We list 7 sheets that contain sulfur in the table below. Each row shows the electron affinity and minimum direct gap of one crystal. These values were computed with PBE+D3 in SIESTA.

```
crystal                   form  electron affinity (eV)  minimum direct gap (eV)
Bi2S3    turned 180°, S over S                     5.5                     1.04
Sb2S3                 2 layers                     5.2                     0.51
In2S3             single layer                     5.7                     1.23
LaBiS2O               2 layers                     4.6                     0.67
GaS               single layer                     3.5                     2.72
SiS2                  2 layers                     3.1                     3.21
ZnGa2S4           single layer                     3.8                     1.44
```

In2S3 has the largest electron affinity in the table, at 5.7 eV. SiS2 has the smallest, at 3.1 eV. Where the minimum direct gap is larger, the electron affinity is usually smaller. Compare In2S3 with Sb2S3. The minimum direct gap is larger for In2S3 (1.23 eV against 0.51 eV). The electron affinity is larger for In2S3 (5.7 eV against 5.2 eV). This runs against the tendency.